Below are the elastic constant C33, phonon-limited resistivity at 300 K and lattice parameter a of 10 crystals of space group P3m1 that contain carbon. These were computed, not measured. We used PBEsol as run in the unnamed plane-wave code.

| crystal | C33 (GPa) | resistivity from phonons at 300 K (μΩ cm) | a (Å) |
|---|---|---|---|
| Ta2V2CN | 467.8 | 22 | 2.99 |
| TiTaCN | 612.0 | 23 | 3.00 |
| ZrNb3Al2C2 | 286.8 | 29 | 3.13 |
| TaMoCS | 517.3 | 31 | 3.05 |
| V3WSi2C2 | 346.7 | 36 | 2.98 |
| Nb4MoCN4 | 784.5 | 37 | 2.94 |
| VW3CN3 | 790.8 | 38 | 2.84 |
| HfMoCN | 768.9 | 39 | 2.97 |
| ZrHfCO | 394.8 | 43 | 3.17 |
| Ta2Nb2CN3 | 778.8 | 61 | 2.98 |

The highest elastic constant C33 belonged to VW3CN3. It came to 790.8 GPa. The lowest belonged to ZrNb3Al2C2, at 286.8 GPa. Elastic constant C33 and lattice parameter a tended to move in opposite directions. A higher elastic constant C33 usually came with a smaller lattice parameter a.

TaMoCS went against this. Its elastic constant C33 was higher than that of V3WSi2C2 (517.3 GPa against 346.7 GPa). Yet its lattice parameter a was larger: 3.05 Å against 2.98 Å. The 6 crystals that contain nitrogen had a mean elastic constant C33 of 700.5 GPa. The others averaged 386.4 GPa.

These were calculated crystals. The calculations did not show that all can be made, and some exist only on paper.